**Crystals that contain copper: density, Fermi velocity and mean nearest-neighbour distance**

We calculated the density, Fermi velocity and mean nearest-neighbour distance for 15 crystals that contain copper with PBE in GPAW 26.7.0, and the results are listed below.

```
crystal            density (g/cm³)  mean Fermi velocity (×10⁵ m/s)  mean nearest-neighbour distance (Å)
CuBi (NiAs type)             10.31                           8.600                                 2.73
CuAgSn2 (P-3m1)               7.86                          10.242                                 2.72
MgCuSbBr (P4/mmm)             5.14                           4.397                                 2.68
NbAlCuAg (P4mm)               7.75                           6.197                                 2.67
CuW (P4/mmm)                 14.57                           4.803                                 2.64
Cu2TeSe (P-6m2)               7.27                           6.180                                 2.64
AlCu2Ag (Heusler)             7.66                          12.382                                 2.64
NiCu2Pt (P3m1)               12.19                           3.200                                 2.57
AlNiCuW (P4mm)               10.53                           4.337                                 2.54
AlNiCu2 (Cmmm)                7.18                           4.715                                 2.54
Ni3Cu (Pmmm)                  8.93                           1.984                                 2.48
CoCu (P-3m1)                  8.84                           4.832                                 2.47
Co2Cu (CdI2 type)             8.87                           3.983                                 2.46
NaCuF2 (P4/mmm)               4.16                           1.807                                 2.28
CuF (zinc blende)             4.69                           1.125                                 2.12
```

Crystals with a larger mean nearest-neighbour distance mostly have a higher Fermi velocity as well. Here is one case that does not fit: the mean nearest-neighbour distance is 2.57 Å for NiCu2Pt and 2.47 Å for CoCu, while the Fermi velocity is 3.200 ×10⁵ m/s for NiCu2Pt and 4.832 ×10⁵ m/s for CoCu, so NiCu2Pt has the lower Fermi velocity of the two. The mean nearest-neighbour distance runs from 2.12 Å for CuF up to 2.73 Å for CuBi.

Keep in mind that PBE usually gives volumes slightly larger than measured, and so densities slightly too low.